The table below lists the net spin moments per atom of 8 crystals that contain oxygen, which I calculated with LDA in VASP 6.6.1. These values rest on structures that had already been relaxed, using PBEsol rather than the present method. I have included the mean atomic mass, but it was not calculated in the same sense as the other columns. It comes from the formula alone.

```
crystal            structure  mean atomic mass (u)  net moment per atom (μB)
NiCO3                   R-3c                 23.74                     0.000
CrIn2O4               spinel                 49.38                     0.000
VPbO3       cubic perovskite                 61.23                     0.065
Cu2GeSnO6                 R3                 41.44                     0.200
Ni3TeO6                   R3                 39.97                     0.200
MnCd2SiO6              Fm-3m                 40.38                     0.300
La3YFe4O12             Im-3m                 46.05                     0.502
ZnCoO2                  R-3m                 39.08                     0.750
```

A plot of net spin moment per atom against mean atomic mass for these crystals would show no clear trend. These calculations do not tell me whether all of these crystals can be made, and some of them exist only on paper.